### Calculated Poisson's ratio, longitudinal speed of sound and formation energy for crystals that contain selenium

Take 11 crystals that contain selenium. Their Poisson's ratio, longitudinal speed of sound and formation energy were worked out with r2SCAN+D3(BJ) in VASP, and that is what the table shows.

| crystal | Poisson's ratio | longitudinal speed of sound (km/s) | formation energy (eV/atom) |
|---|---|---|---|
| Ga2SeS (Cm) | 0.2393 | 3.326 | -0.67 |
| SrSe (rock salt) | 0.2280 | 4.399 | -2.41 |
| ZrSe2 (P2_1/c) | 0.2563 | 4.258 | -1.49 |
| CdSe (rock salt) | 0.2941 | 4.167 | -0.66 |
| Sr4Se3S (Pm-3m) | 0.2271 | 4.594 | -2.43 |
| CdSe (NiAs type) | 0.3993 | 3.692 | -0.62 |
| Sb2TeSe2 (C2/m) | 0.2358 | 3.100 | -0.24 |
| TeSe (C2) | 0.2517 | 2.652 | -0.02 |
| Sr4SeS3 (Pm-3m) | 0.2270 | 5.043 | -2.51 |
| CdSe (wurtzite) | 0.3770 | 3.624 | -0.72 |
| CdSe (zinc blende) | 0.3755 | 3.643 | -0.73 |

If you sort by formation energy, the longitudinal speeds of sound tend to drop as you go, so a higher formation energy mostly goes with a lower longitudinal speed of sound. The tendency does not hold for every pair. CdSe (rock salt) has the higher formation energy (-0.66 eV/atom against -0.72 eV/atom for CdSe (wurtzite)), yet its longitudinal speed of sound of 4.167 km/s is higher than that of CdSe (wurtzite), at 3.624 km/s.